### Calculated band gap and effective electron mass for crystals of three elements

The band gap and effective electron mass in the following table were computed in GPAW with SCAN, for 6 crystals of three elements. The crystal structures were relaxed beforehand with a different method, PBE. The mean atomic mass in the table is not a result of the calculations. It follows directly from the formula.

```
crystal  structure  band gap (eV)  electron mass (mₑ)  mean atomic mass (u)
NbCuO3        R-3c           0.47               0.577                  40.9
Rb2ZrF6      P-3m1           7.50               3.520                  41.8
HfSiO4        Cmmm           2.40               0.540                  45.1
K2PtCl4     P4/mmm           2.11               0.966                  59.3
ZnIn2S4     spinel           1.60               0.136                  60.5
Ga8As7P         Cm           0.61               0.035                  69.6
```

Rb2ZrF6 has the largest effective electron mass in the table, 3.520 mₑ, and Ga8As7P the smallest, 0.035 mₑ. Crystals with a higher mean atomic mass mostly have a smaller effective electron mass. Rb2ZrF6 and NbCuO3 go against this. The mean atomic mass of Rb2ZrF6 is higher (41.8 u against 40.9 u), but its effective electron mass is larger than that of NbCuO3 (3.520 mₑ against 0.577 mₑ).